The table below lists the bulk modulus, Poisson's ratio, volume per atom and shear modulus of 16 crystals of space group I-42m. All values were calculated with SevenNet-l3i5 in SevenNet.

| crystal | bulk modulus (GPa) | Poisson's ratio | volume per atom (Å³) | shear modulus (GPa) |
|---|---|---|---|---|
| LiAg2AsO4 | 63.8 | 0.422 | 13.9 | 11 |
| ZrCdCu2Se4 | 53.5 | 0.403 | 25.4 | 11 |
| K2NaSbS4 | 15.6 | 0.397 | 28.2 | 3 |
| TiFeCu2Se4 | 49.1 | 0.396 | 22.4 | 11 |
| NaMn2InS4 | 47.3 | 0.390 | 24.4 | 11 |
| HfCu2HgS4 | 60.8 | 0.390 | 21.7 | 14 |
| NaMn2InSe4 | 36.7 | 0.380 | 28.6 | 10 |
| Th4AsP3Te4 | 72.6 | 0.365 | 26.7 | 21 |
| Zn4TeSe2S | 57.8 | 0.335 | 24.1 | 21 |
| ZnCdHg2Te4 | 35.9 | 0.332 | 34.8 | 14 |
| Al4SeCN2 | 135.4 | 0.305 | 13.2 | 61 |
| KNa2AsO4 | 40.3 | 0.298 | 15.8 | 19 |
| Ba6SiGeO10 | 68.3 | 0.287 | 17.7 | 34 |
| Al4CN2O | 171.3 | 0.283 | 11.1 | 87 |
| Li4VMnCo2P4 | 73.9 | 0.267 | 13.8 | 41 |
| KLi2AsO4 | 50.0 | 0.260 | 13.1 | 29 |

The shear modulus ranges from 3 GPa for K2NaSbS4 to 87 GPa for Al4CN2O. In most cases, a higher Poisson's ratio goes together with a lower shear modulus.

Comparing Al4SeCN2 with KLi2AsO4 shows an exception. The Poisson's ratio of Al4SeCN2 is higher (0.305 against 0.260), while its shear modulus is higher (61 GPa against 29 GPa). The Poisson's ratio of Ba6SiGeO10 (0.287) is close to that of Al4CN2O (0.283), but the shear modulus is clearly different, at 34 GPa against 87 GPa.